Computed minimum direct gaps for crystals that contain germanium

For 8 crystals that contain germanium, the minimum direct gaps were calculated with PBEsol in GPAW 26.7.0. The results are given in the following table. Prior to these calculations, all structures were relaxed with PBE. The mean atomic mass is not a calculated result. It follows directly from the chemical formula.

```
crystal       structure  mean atomic mass (u)  minimum direct gap (eV)
Ge2Sb2Te3Se2         Cm                 103.3                    0.302
NaGe           I4_1/acd                  47.8                    0.733
HfGeO4            P-4m2                  52.5                    0.945
ScTaPd2Ge2          R3m                  97.3                    1.222
ZnGeO3             C2/c                  37.2                    2.209
GeO2             P3_121                  34.9                    3.246
Si5GeN8             I-4                  23.2                    3.623
SiGeO4             R-3m                  27.5                    3.878
```

Of the crystals in the table, SiGeO4 has the largest minimum direct gap, at 3.878 eV, and Ge2Sb2Te3Se2 has the smallest, at 0.302 eV. A tendency is apparent: where the minimum direct gap is larger, the mean atomic mass is usually lower. The tendency is not followed by ScTaPd2Ge2 and NaGe. Here ScTaPd2Ge2 has the larger minimum direct gap, 1.222 eV compared with 0.733 eV, while its mean atomic mass of 97.3 u is higher than the value of 47.8 u for NaGe.